Collected here are the distance to the site's neighbours and change in volume per atom of 9 point defects in crystals that contain cadmium. None of the values is taken from experiment, since each was obtained in a PBE calculation with the unnamed plane-wave code.

| crystal | crystal structure | defect | mean distance to neighbours (Å) | change in volume (%) |
|---|---|---|---|---|
| Cd2SnO4 | Pbam | In-doped, cell of 28 atoms | 2.2834 | 0.7 |
| CdPbTe2 | R-3m | Li-doped, cell of 28 atoms | 3.1159 | -2.1 |
| MnCdTe2 | Cmmm | Bi-doped, cell of 32 atoms | 3.0330 | 0.3 |
| Cd8Au5 | I-43m | Ga-doped, cell of 26 atoms | 3.1412 | 1.0 |
| MnCd2S3 | P3m1 | 25% In | 2.6743 | 2.3 |
| CdHgTeS | P-4m2 | Cl-doped, cell of 32 atoms | 3.0271 | 2.5 |
| CdHg2Te3 | C2 | 8.33% Cl | 2.7330 | -3.3 |
| Cd3Hg2SeS4 | R3m | 25% In | 2.6179 | 1.5 |
| Cd2Sn2AsP3 | C2 | 8.33% Se | 2.7627 | 1.8 |

Comparing the change in volume per atom with the distance to the site's neighbours, we find no consistent pattern in these data. The distance to the site's neighbours of Ga-doped Cd8Au5, 3.1412 Å, is the largest in the set, whereas that of In-doped Cd2SnO4, 2.2834 Å, is the smallest. Splitting the table into the 4 crystals that contain tellurium and the rest, we obtain mean distance to the site's neighbours values of 2.9772 Å and 2.6959 Å, respectively.